Calculated with LDA in CP2K 2026.2, the band gap, density and volume per atom of 15 crystals of space group Amm2 are listed here. Mean atomic masses come from the formulas, not from the calculations.

| crystal | band gap (eV) | density (g/cm³) | volume per atom (Å³) | mean atomic mass (u) |
|---|---|---|---|---|
| AlGa3Sb4 | 0.28 | 5.4 | 27.93 | 90.4 |
| Al3InSb4 | 0.84 | 4.8 | 29.63 | 85.4 |
| Ga5In3As8 | 0.00 | 5.5 | 24.18 | 80.8 |
| Al2In2SbAs3 | 0.00 | 5.0 | 26.29 | 78.8 |
| ZrSnPb2O6 | 2.10 | 8.8 | 13.62 | 72.0 |
| PbZrO3 | 2.50 | 8.2 | 14.08 | 69.3 |
| Al4Sb3As | 0.57 | 4.2 | 26.81 | 68.5 |
| Al3InAs4 | 1.20 | 4.4 | 23.54 | 61.9 |
| AgGaS2 | 0.00 | 4.8 | 20.91 | 60.4 |
| Zn3CdS2O2 | 0.78 | 5.0 | 16.66 | 50.6 |
| Al8As5P3 | 1.36 | 3.3 | 21.42 | 42.7 |
| Al3InP4 | 1.25 | 3.1 | 21.13 | 40.0 |
| Al3InN4 | 2.16 | 4.6 | 11.37 | 31.5 |
| AlB5P6 | 0.00 | 2.2 | 16.47 | 22.2 |
| B2PN | 0.87 | 2.3 | 12.03 | 16.7 |

The largest volume per atom is that of Al3InSb4, at 29.63 Å³, and the smallest is that of Al3InN4, at 11.37 Å³. Where the mean atomic mass is higher, the volume per atom is mostly larger too. The tendency fails for ZrSnPb2O6 and Al8As5P3: mean atomic mass 72.0 u against 42.7 u, volume per atom 13.62 Å³ against 21.42 Å³. The crystal with the higher mean atomic mass, ZrSnPb2O6, has the smaller volume per atom. Volume per atom values of 14.08 Å³ for PbZrO3 and 21.13 Å³ for Al3InP4 give another exception: the volume per atom of PbZrO3 is smaller, although its mean atomic mass is higher (69.3 u against 40.0 u). Densities from LDA are usually slightly too high, because its volumes are slightly smaller than measured. Calculations of this kind do not establish that all of these crystals can be made. Some exist only on paper.